In the table I have put together the distance to the site's neighbours and change in volume per atom of 12 bismuth-doped crystals. I calculated every value myself in the unnamed code at the r2SCAN+rVV10 level.

| crystal | crystal structure | defect | mean distance to neighbours (Å) | change in volume (%) |
|---|---|---|---|---|
| La2MgGeO6 | R-3 | Bi-doped, cell of 70 atoms | 2.143 | 2.983 |
| MoTe2 | P6_3/mmc | Bi-doped, cell of 24 atoms | 3.049 | 5.175 |
| SnPb3Te3Se | P4/mmm | Bi-doped, cell of 32 atoms | 3.140 | 0.007 |
| SiS2 | Ibam | Bi-doped, cell of 48 atoms | 2.587 | 1.949 |
| ZnSnAs2 | I-42d | Bi-doped, cell of 32 atoms | 2.774 | 1.222 |
| Ta2VO6 | P4_2/mnm | Bi-doped, cell of 36 atoms | 2.277 | 3.866 |
| Sr2RuO4 | I4/mmm | Bi-doped, cell of 35 atoms | 2.090 | 3.966 |
| Si3Ge3Sn2 | Cm | Bi-doped, cell of 32 atoms | 2.718 | 0.983 |
| ZnS | wurtzite | Bi-doped, cell of 36 atoms | 2.751 | 3.043 |
| WTeSe | P-6m2 | Bi-doped, cell of 24 atoms | 3.027 | 6.223 |
| Sr2SnO4 | Cmce | Bi-doped, cell of 28 atoms | 2.188 | 3.675 |
| Mg2ZnCdO4 | Amm2 | Bi-doped, cell of 32 atoms | 2.236 | 0.777 |

Of all the crystals in the table, Bi-doped WTeSe has the largest change in volume per atom (6.223 %) and Bi-doped SnPb3Te3Se the smallest (0.007 %). I also checked whether the change in volume per atom depends on the distance to the site's neighbours, but the values in the table show no clear link. I split the table into the 4 crystals that contain tin and the rest. The first group has a mean change in volume per atom of 1.472 %, the second one of 3.498 %. A similar distance to the site's neighbours does not mean a similar change in volume per atom here. Bi-doped Ta2VO6 and Bi-doped Mg2ZnCdO4 have distances to the site's neighbours of 2.277 Å and 2.236 Å, but changes in volume per atom of 3.866 % and 0.777 %.